Listed here are the density and transverse speed of sound of 17 crystals of space group C2, each value calculated with MACE-MPA-0 in MACE.

<table>
<tr><th>crystal</th><th>density (g/cm³)</th><th>transverse speed of sound (km/s)</th></tr>
<tr><td>Si3Ge3N8</td><td>4.582</td><td>5.048</td></tr>
<tr><td>La3YTa2Nb2O16</td><td>6.557</td><td>2.778</td></tr>
<tr><td>Tl3Cu5O4</td><td>7.259</td><td>0.721</td></tr>
<tr><td>Cd2Cu2Ag2GeSnSe8</td><td>5.472</td><td>1.597</td></tr>
<tr><td>Hf4NbAlC6</td><td>10.389</td><td>3.896</td></tr>
<tr><td>Al2Ag2SO3</td><td>4.844</td><td>2.276</td></tr>
<tr><td>Y2TaNbO8</td><td>6.289</td><td>3.160</td></tr>
<tr><td>ZrHf2Si2GeN8</td><td>6.651</td><td>3.150</td></tr>
<tr><td>TaNb3Ga4O16</td><td>6.208</td><td>3.289</td></tr>
<tr><td>ZrSi2GeO8</td><td>2.800</td><td>2.449</td></tr>
<tr><td>Si2TeO3</td><td>3.371</td><td>2.787</td></tr>
<tr><td>Al2Ga2GeSb2Te</td><td>4.626</td><td>2.266</td></tr>
<tr><td>Al5BO</td><td>2.183</td><td>3.541</td></tr>
<tr><td>Si2CO6</td><td>2.825</td><td>4.919</td></tr>
<tr><td>ZrTiSi3Ge</td><td>5.216</td><td>4.076</td></tr>
<tr><td>LuYSi2O7</td><td>4.993</td><td>3.571</td></tr>
<tr><td>CaCu2GeSe2S2</td><td>4.271</td><td>1.596</td></tr>
</table>

The density of Hf4NbAlC6, 10.389 g/cm³, is the highest in the table, and that of Al5BO, 2.183 g/cm³, is the lowest. The density and the transverse speed of sound do not appear to be related in any clear way here. With a density of 2.800 g/cm³ for ZrSi2GeO8 and 2.825 g/cm³ for Si2CO6, the two are close in density. Their transverse speed of sound, however, is 2.449 km/s and 4.919 km/s.